Below are the interlayer binding energy, mean nearest-neighbour distance and layer spacing of 11 sheets that contain sulfur. All values were calculated with PET-MAD-S 1.6+D3(BJ) in UPET 0.3.1.

```
crystal	form	binding energy of the two layers (J/m²)	mean nearest-neighbour distance (Å)	layer spacing (Å)
ZrS2	turned 180°, S over S	0.2349	2.566	6.33
WS2	turned 180°, S over a hollow	0.4885	2.408	6.12
BiSbS3	turned 180°, S over Bi	0.3365	2.728	9.25
MoS2	parallel, S over a hollow	0.4409	2.404	6.16
Bi2Te2S	turned 180°, Te over S	0.3152	3.012	10.22
Bi2S3	parallel, S over a deeper S	0.3290	2.773	9.23
GaSbSe2S	turned 180°, Se over S	0.2123	2.620	9.94
ZrSeS	parallel, Se over Zr	0.3282	2.608	6.10
GaS	turned 180°, S over a hollow	0.2932	2.329	7.69
HfS2	parallel, S over S	0.2224	2.541	6.39
PtS2	turned 180°, S over S	0.2243	2.389	6.06
```

- The layer spacing ranged from 6.06 Å for PtS2 to 10.22 Å for Bi2Te2S.
- As a tendency, crystals with a larger mean nearest-neighbour distance also showed a larger layer spacing.
- This did not hold for ZrSeS and GaS. ZrSeS had a larger mean nearest-neighbour distance (2.608 Å, against 2.329 Å for GaS), and yet its layer spacing was smaller: 6.10 Å against 7.69 Å.
- For the crystals that contain bismuth, 3 in all, the mean layer spacing came to 9.57 Å. The others averaged 6.85 Å.